## Crystals that contain silicon: densities of states near the Fermi level

The table below gives the densities of states near the Fermi level of 6 crystals that contain silicon, calculated with PBE+D2 in Quantum ESPRESSO. Before these calculations, the structures were relaxed with PBEsol. Unlike the other columns, the mean atomic mass is taken from the formula rather than from the calculations.

```
crystal   structure  mean atomic mass (u)  DOS within 0.2 eV of the Fermi level (states/eV per atom)
MoSiGe         I4mm                 65.55                                                       0.12
CaPd2Si2     I4/mmm                 61.82                                                       0.52
ZrTi3Si4         Pm                 43.40                                                       0.30
TiNbSi4        Amm2                 42.19                                                       0.41
TiSi           Pnma                 37.98                                                       0.30
Li2Si          R-3m                 13.99                                                       0.18
```

I see no clear relation between the density of states near the Fermi level and the mean atomic mass in this table. At 0.52 states/eV per atom, the density of states near the Fermi level of CaPd2Si2 is the highest in the table. That of MoSiGe, at 0.12 states/eV per atom, is the lowest.